This entry covers 10 crystals of space group P4/mmm. Their formation energy and volume per atom were calculated with PBE, using VASP. The column of mean atomic mass comes from the formula, not from the calculations.

\begin{tabular}{lrrr}
\hline
crystal & formation energy (eV/atom) & volume per atom (Å³) & mean atomic mass (u) \\
\hline
K4Cd2CS2 & 0.003 & 28.1 & 50.8 \\
CuPbS2 & -0.066 & 21.0 & 83.7 \\
Al4Ni15Mo & -0.372 & 11.4 & 54.2 \\
Co2PtRuSi8 & -0.419 & 14.2 & 53.2 \\
Ti2AlGa & -0.437 & 16.0 & 48.1 \\
Ti2TaAlRu4 & -0.729 & 14.7 & 88.5 \\
CsLaSb2O7 & -1.922 & 16.5 & 57.0 \\
W2MoO9 & -2.054 & 14.0 & 50.6 \\
Mg2TiCrO6 & -2.169 & 10.8 & 24.4 \\
HfTiO4 & -3.094 & 10.2 & 48.4 \\
\hline
\end{tabular}

- The volume per atom ranges from 10.2 Å³ for HfTiO4 to 28.1 Å³ for K4Cd2CS2.
- Where the formation energy is higher, the volume per atom is mostly larger too.
- Compare Al4Ni15Mo with CsLaSb2O7. The formation energy of Al4Ni15Mo is higher, at -0.372 eV/atom versus -1.922 eV/atom. Its volume per atom, at 11.4 Å³ versus 16.5 Å³, is smaller all the same.
- Split the table into the 4 crystals that contain oxygen and the rest. The mean volume per atom is 12.9 Å³ for the first group and 17.6 Å³ for the second.